**Results for crystals of space group P-6m2 that contain oxygen: density, formation energy and lattice parameter a**

Listed below are the density, formation energy and lattice parameter a of 10 crystals of space group P-6m2 that contain oxygen, as calculated with PBE+D3(BJ) in VASP. The column with the mean atomic mass needs no calculation, since the formula alone determines it.

| crystal | mean atomic mass (u) | density (g/cm³) | formation energy (eV/atom) | a (Å) |
|---|---|---|---|---|
| VGaSe2O2 | 52 | 5.75 | -0.95 | 2.786 |
| VWO4 | 50 | 7.50 | -1.98 | 2.793 |
| W3MoO8 | 65 | 9.29 | -1.90 | 2.827 |
| VInSe2O2 | 59 | 6.18 | -0.87 | 2.841 |
| RuWO4 | 58 | 8.29 | -1.12 | 2.860 |
| NbWO4 | 57 | 7.93 | -2.06 | 2.896 |
| TiMoSe2O2 | 56 | 6.16 | -1.19 | 2.943 |
| VBiSe2O2 | 75 | 7.54 | -0.68 | 2.955 |
| In2CdSiO6 | 47 | 5.97 | -1.56 | 3.483 |
| In2CdSnO6 | 56 | 6.55 | -1.36 | 3.589 |

In most cases, the crystal with the higher density also has the higher mean atomic mass. This does not hold for VWO4 and TiMoSe2O2. The density of VWO4 is higher (7.50 g/cm³ against 6.16 g/cm³), but its mean atomic mass of 50 u is lower than the 56 u of TiMoSe2O2. For TiMoSe2O2 the atoms are heavier than for VWO4, yet the density is lower. The volume per atom explains this: 14.99 Å³ for TiMoSe2O2 against 11.03 Å³ for VWO4. Density is mass over volume per atom, so the larger volume wins. Of all crystals here, VGaSe2O2 comes out with the lowest density, 5.75 g/cm³. At the other end is W3MoO8, with 9.29 g/cm³.